## Calculated formation energy, mean nearest-neighbour distance and density for crystals that contain niobium

10 crystals that contain niobium with their formation energy, mean nearest-neighbour distance and density, calculated with r2SCAN in VASP 6.6.1. Not all crystals listed here are necessarily possible to make. Some exist only on paper, and calculations like these do not settle the question.

```
crystal      structure  formation energy (eV/atom)  mean nearest-neighbour distance (Å)  density (g/cm³)
KYNb2O6         P4/mmm                     -2.9184                                2.149            5.310
Zr2Ta5NbSi4       Cmm2                     -0.6387                                2.635           10.667
NbMoSi2           R-3m                      0.0261                                2.514            6.279
ScNbO4          Cmc2_1                     -3.2715                                1.936            4.402
Nb2FeCo3      P6_3/mmc                     -0.0831                                2.496            8.757
NbRu            P4/mmm                     -0.2375                                2.744           10.207
TaNbAs2             Pc                     -0.7167                                2.616           10.062
TaNb         CsCl type                      0.0030                                2.861           12.616
K2TaNbO6          Pmm2                     -2.8884                                2.114            5.791
TaNb4VN6           P-6                     -1.3265                                2.072            8.578
```

Crystals with a larger mean nearest-neighbour distance mostly have a higher density. An exception is KYNb2O6: its mean nearest-neighbour distance is larger than that of TaNb4VN6 (2.149 Å against 2.072 Å), yet its density is lower (5.310 g/cm³ against 8.578 g/cm³). Crystals that contain oxygen (3 of them) average 5.168 g/cm³ in density, against 9.595 g/cm³ for the others. Density ranges from 4.402 g/cm³ for ScNbO4 to 12.616 g/cm³ for TaNb.